Calculated formation energy, volume per atom and maximum atomic spin moment of crystals that contain manganese

We calculated the formation energy, volume per atom and maximum atomic spin moment of 7 crystals that contain manganese with PBEsol in VASP. The table collects the results. The column of mean atomic mass comes from the formula, not from the calculations.

```
crystal     structure  mean atomic mass (u)  formation energy (eV/atom)  volume per atom (Å³)  max. spin moment of an atom (μB)
LiMnPO4          Pnma                    22                      −2.168                 10.64                             4.502
ScMnBC           P4mm                    31                      −0.206                 10.66                             1.167
BaYMn2O5       P4/mmm                    46                      −2.504                 12.33                             3.548
Na4Mn4As3P       P4mm                    47                      −0.387                 18.54                             3.283
MnAl2RePb2      P-4m2                   118                       0.203                 18.97                             2.792
NaLiMn2Cl6         R3                    35                      −1.365                 21.20                             4.425
MnCdAg2Cl6         R3                    60                      −0.813                 22.31                             4.392
```

Of all entries, MnAl2RePb2 has the highest formation energy and BaYMn2O5 the lowest formation energy, with 0.203 eV/atom and −2.504 eV/atom. The crystals with a larger maximum atomic spin moment mostly have a lower formation energy. One exception is NaLiMn2Cl6, whose maximum atomic spin moment (4.425 μB) is larger than that of BaYMn2O5 (3.548 μB) while its formation energy (−1.365 eV/atom) is higher than that of BaYMn2O5 (−2.504 eV/atom).